# Point defects in crystals that contain silicon: calculated gap between filled and empty levels, defect formation energy and outward shift of the neighbours

For 8 point defects in crystals that contain silicon, we calculated the gap between filled and empty levels, defect formation energy and outward shift of the neighbours with LDA, using CP2K. The results are given below.

```json
[
  {"crystal": "Si5Ge3", "crystal structure": "P3m1", "defect": "Ge-on-Si antisite (site 3 of 5), cell of 32 atoms", "gap between filled and empty levels (eV)": 0.25, "defect formation energy (eV)": -0.1, "mean outward shift of neighbours (Å)": 0.03},
  {"crystal": "Si7Ge", "crystal structure": "R3m", "defect": "Si vacancy (site 2 of 7), cell of 31 atoms", "gap between filled and empty levels (eV)": 0.33, "defect formation energy (eV)": 3.1, "mean outward shift of neighbours (Å)": 0.17},
  {"crystal": "Si3Ge", "crystal structure": "P3m1", "defect": "Si vacancy (next to 3 Ge and 1 Si), cell of 35 atoms", "gap between filled and empty levels (eV)": 0.00, "defect formation energy (eV)": 2.6, "mean outward shift of neighbours (Å)": -0.20},
  {"crystal": "Si2GeSn", "crystal structure": "Pmm2", "defect": "Sn vacancy, +1.5% biaxial strain in the (001) plane, cell of 31 atoms", "gap between filled and empty levels (eV)": 0.00, "defect formation energy (eV)": 3.3, "mean outward shift of neighbours (Å)": -0.36},
  {"crystal": "Si6Ge7Sn", "crystal structure": "R3", "defect": "Si vacancy (site 1 of 2), cell of 27 atoms", "gap between filled and empty levels (eV)": 0.00, "defect formation energy (eV)": 2.8, "mean outward shift of neighbours (Å)": -0.30},
  {"crystal": "SiGe4Sn", "crystal structure": "Cm", "defect": "Ge-on-Sn antisite (next to 2 Ge and 2 Si), cell of 36 atoms", "gap between filled and empty levels (eV)": 0.17, "defect formation energy (eV)": -0.1, "mean outward shift of neighbours (Å)": -0.12},
  {"crystal": "SiGe", "crystal structure": "Imm2", "defect": "Si vacancy (site 3 of 5), cell of 31 atoms", "gap between filled and empty levels (eV)": 0.00, "defect formation energy (eV)": 3.0, "mean outward shift of neighbours (Å)": -0.18},
  {"crystal": "SiC", "crystal structure": "P6_3mc", "defect": "Si vacancy (site 2 of 2), cell of 31 atoms", "gap between filled and empty levels (eV)": 0.38, "defect formation energy (eV)": 7.4, "mean outward shift of neighbours (Å)": 0.25}
]
```

A larger outward shift of the neighbours is, in most cases, accompanied by a larger gap between filled and empty levels. Energies are given for neutral defects, with the pure elements as the source and sink of exchanged atoms.